Volume per atom, lattice parameter c and lattice parameter b across crystals of space group Pmmm that contain sulfur

The table below collects the volume per atom, lattice parameter c and lattice parameter b for 16 crystals of space group Pmmm that contain sulfur, computed with PET-MAD-S 1.6 in UPET 0.3.1.

\begin{tabular}{lrrr}
\hline
crystal & volume per atom (Å³) & c (Å) & b (Å) \\
\hline
In4SeSO4 & 17.34 & 11.76 & 4.100 \\
CdZnS2 & 18.20 & 11.20 & 5.298 \\
Pb4Se3S & 28.88 & 8.69 & 6.137 \\
Cd2Sn2Te3S & 28.23 & 8.56 & 6.203 \\
Hg2Sn2Te3S & 28.43 & 8.56 & 6.284 \\
Pb4SeS3 & 27.47 & 8.54 & 6.035 \\
Ge2Sn2Te3S & 27.75 & 8.53 & 6.120 \\
Mg2Sn2Te3S & 27.46 & 8.48 & 6.130 \\
Sn4Se3S & 26.76 & 8.46 & 5.984 \\
Na6CS & 26.23 & 8.34 & 5.214 \\
Sn4SeS3 & 25.42 & 8.32 & 5.882 \\
Cd4Se3S & 22.23 & 7.96 & 5.626 \\
Ge4Se3S & 21.80 & 7.90 & 5.590 \\
CdHg2SnS4 & 21.61 & 7.89 & 5.552 \\
Hg4SeS3 & 21.90 & 7.88 & 5.645 \\
Ge4SeS3 & 20.55 & 7.75 & 5.480 \\
\hline
\end{tabular}

If we look down the volume per atom column, Pb4Se3S has the largest volume per atom, 28.88 Å³, while In4SeSO4 has the smallest volume per atom, 17.34 Å³. Broadly, crystals with a larger volume per atom also have a larger lattice parameter b, though not every pair follows this. One exception is Na6CS against Ge4Se3S: Na6CS has the larger volume per atom (26.23 Å³ against 21.80 Å³), yet its lattice parameter b is smaller, 5.214 Å against 5.590 Å. Here is a group trend. Moving one element down its column of the periodic table, the volume per atom grows each time: Ge4Se3S 21.80 Å³, Sn4Se3S 26.76 Å³, Pb4Se3S 28.88 Å³. Split the table into the 4 crystals that contain tellurium and the others, and the mean volume per atom is 27.97 Å³ for the first group and 23.20 Å³ for the second.